**Crystals that contain zirconium compared by transverse speed of sound and density**

Each of the 15 crystals that contain zirconium in the table has its transverse speed of sound and density listed, as calculated with SevenNet-l3i5 in SevenNet.

```
crystal     structure  transverse speed of sound (km/s)  density (g/cm³)
ZrNbC            P3m1                              3.05             6.86
ZrNiSi2        Pmn2_1                              2.57             5.85
Ba2ZrTiO6       Fm-3m                              3.91             5.96
BaZr2PbO6      P4/mmm                              3.35             6.81
ZrTiGe2O6      P4/mmm                              3.54             4.82
ZrTi2C           Cmmm                              2.33             5.20
ZrHfGe2O8         P-1                              3.87             6.65
Y4Zr3HfO14       R-3m                              3.86             5.78
CaZrO3           Imma                              4.28             4.40
ZrNb3O8          Cmmm                              2.88             6.35
KLaZr2O6       P4/mmm                              3.86             5.20
Zr2Ta3NbN6      P-6m2                              3.62            11.14
ZrHfN2             C2                              3.44            10.34
ZrNbC             R3m                              2.76             6.86
Zr4HfO10         R-3m                              3.74             6.90
```

Of all entries, Zr2Ta3NbN6 has the highest density (11.14 g/cm³) and CaZrO3 the lowest density (4.40 g/cm³). In this table, the density and the transverse speed of sound are not related in any clear way. The 9 crystals that contain oxygen have a mean density of 5.87 g/cm³. The others average 7.71 g/cm³.